Calculations with SevenNet-0 in SevenNet gave the mean nearest-neighbour distance, formation energy and Poisson's ratio of the 10 crystals of space group C2/m that contain oxygen listed here.

```
crystal   mean nearest-neighbour distance (Å)  formation energy (eV/atom)  Poisson's ratio
Al4SiO8                                1.7799                     −2.9451           0.2668
Al4GeO8                                1.8119                     −2.7360           0.2725
Al4SnO8                                1.8375                     −2.7120           0.2843
ScGaO3                                 1.9070                     −2.7467           0.3116
GeO2                                   1.9150                     −1.6271           0.2925
ScTaO4                                 1.9510                     −3.2327           0.3540
Mg5Cd2O7                               2.1083                     −2.1782           0.3007
Mg5Cu2O7                               2.1141                     −2.0682           0.3551
Pb2OF5                                 2.1426                     −1.8077           0.3114
CaMgCdO3                               2.1576                     −2.1660           0.3452
```

The table showed a tendency for crystals of larger mean nearest-neighbour distance to have a higher Poisson's ratio. The tendency did not hold for Pb2OF5 and ScTaO4. With a larger mean nearest-neighbour distance (2.1426 Å against 1.9510 Å), Pb2OF5 nevertheless had the lower Poisson's ratio of the two (0.3114 against 0.3540).

Another exception was found for Mg5Cd2O7 and ScGaO3. Although Mg5Cd2O7 had the larger mean nearest-neighbour distance, at 2.1083 Å compared with 1.9070 Å for ScGaO3, its Poisson's ratio (0.3007) was lower than that of ScGaO3 (0.3116). For the 3 crystals that contain aluminium, the mean Poisson's ratio came to 0.2745. The remaining crystals averaged 0.3244.